## Calculated values of Poisson's ratio, Debye temperature and elastic constant C44 across crystals that contain barium

Using PBEsol as implemented in the unnamed code, we computed the Poisson's ratio, Debye temperature and elastic constant C44 of 17 crystals that contain barium. The table below summarizes these values.

```
crystal                    Poisson's ratio  elastic Debye temperature (K)  C44 (GPa)
Ba2ZrGeO6 (P4/mmm)                  0.2331                         555.13     106.37
BaSrMn2F12 (R-3m)                   0.3169                         328.39      23.40
Ba2TaRuO6 (Fm-3m)                   0.2805                         480.39      80.85
Ba2ZrPbO6 (Fm-3m)                   0.2655                         438.20      71.01
Ba2ClF3 (R3m)                       0.3376                         206.89       7.84
Ba2SiGeN4 (I-4)                     0.3216                         392.78      60.83
KBaTi2O6 (Fm-3m)                    0.2531                         640.55      93.36
BaCaSn2O6 (P4/mmm)                  0.2641                         519.08      72.74
BaRuO3 (cubic perovskite)           0.2764                         493.87      91.03
Ba4SrO5 (I4/m)                      0.2842                         315.96      36.56
Ba2CdSe2F2 (P-4m2)                  0.2859                         239.15      31.31
BaLi5 (P6/mmm)                      0.3335                         181.62       4.69
Ba2FeBiO6 (Fm-3m)                   0.2900                         409.49      54.61
Ba2TiSiO6 (Fm-3m)                   0.2337                         643.16     162.79
BaCd2P2 (P-3m1)                     0.2500                         280.97      31.33
BaSc2B2O7 (R32)                     0.4005                         307.79       7.16
Ba3Lu2O6 (I4/mmm)                   0.3146                         302.47      38.56
```

As a rule, though not without exceptions, a higher Debye temperature goes along with a higher elastic constant C44 in this set. The trend does not hold for BaSrMn2F12 and Ba3Lu2O6. Although the Debye temperature of BaSrMn2F12, 328.39 K, is higher than that of Ba3Lu2O6, 302.47 K, its elastic constant C44 is lower, at 23.40 GPa against 38.56 GPa. The 11 crystals that contain oxygen have a mean Debye temperature of 464.19 K, while the others average 271.63 K.